We calculated the volume per atom, formation energy and net spin moment per atom of 15 crystals that contain tin. The method was PBE+U, and the program was VASP 6.6.1. The results are in the table. The mean atomic mass in the table followed directly from each formula.

```
crystal               volume per atom (Å³)  formation energy (eV/atom)  mean atomic mass (u)  net moment per atom (μB)
Cr2SnO6 (Aea2)                       10.09                      -1.877                  35.4                      0.44
CrSnB2O6 (P-1)                       10.47                      -2.403                  28.8                      0.00
V7SnO12 (P1)                         11.10                      -2.316                  33.4                      0.05
Co2SnO5 (C2/c)                       11.24                      -1.507                  39.6                      0.00
Ni2SnPbO7 (Ima2)                     11.61                      -1.228                  50.5                      0.18
MnZnSnO4 (Pnma)                      13.14                      -1.827                  43.3                      0.00
KCoSn3O8 (Cm)                        13.18                      -1.920                  44.8                      0.00
LiV2SnF9 (C2/c)                      13.99                      -3.044                  30.7                      0.31
CoAg2SnO4 (Pc)                       15.62                      -1.105                  57.2                      0.00
K2Co3SnF12 (R-3m)                    17.00                      -2.650                  33.4                      0.17
Cr2In6SnO8 (Immm)                    17.54                      -1.438                  61.2                      0.47
Sr2FeSn2O7 (P-42_1m)                 17.62                      -2.290                  48.4                      0.00
Eu3Pd6Sn5 (Pmmn)                     22.42                      -0.695                 120.6                      1.52
Rb2MnSnO3 (Pnma)                     24.46                      -1.681                  56.1                      0.00
K10EuSn12 (I-43m)                    39.33                      -0.351                  85.5                      0.30
```

Volume per atom and mean atomic mass tended to rise together. A larger volume per atom usually came with a higher mean atomic mass. An exception appeared with K2Co3SnF12. Its volume per atom of 17.00 Å³ exceeded the 11.61 Å³ of Ni2SnPbO7. Its mean atomic mass of 33.4 u was nonetheless lower than that of Ni2SnPbO7, which was 50.5 u.